Here are net spin moments per atom for 11 crystals that contain nickel. The calculations used PBEsol and were carried out in FLEUR MaX-R8.1. The structures used here come from an earlier relaxation with PBE. Unlike the other columns, the mean atomic mass needs no calculation. It is fixed by the formula.

```
crystal         structure  net moment per atom (μB)  mean atomic mass (u)
LiNiO2              Fd-3m                       0.2                    24
MgNiO2               R-3m                       0.5                    29
FeNiO2               R-3m                       1.5                    37
Mn3Ni          Cu3Au type                       0.0                    56
MnNi            CsCl type                       2.2                    57
Fe2Co3Ni3           P-4m2                       1.5                    58
CoNiCu2              Pmm2                       0.5                    61
CrNi6Mo            P2_1/m                       0.2                    63
Fe6Co2Ni3Pt            Pm                       1.8                    69
Fe2Co2Ni2PdPt         R3m                       1.4                    81
NiAg2Ru            P4/mmm                       0.0                    94
```

Compare Mn3Ni with MnNi. Their mean atomic masses nearly match, at 56 u and 57 u. Their net spin moments per atom do not, at 0.0 μB and 2.2 μB. The mean atomic masses and the net spin moments per atom in this table are not clearly related.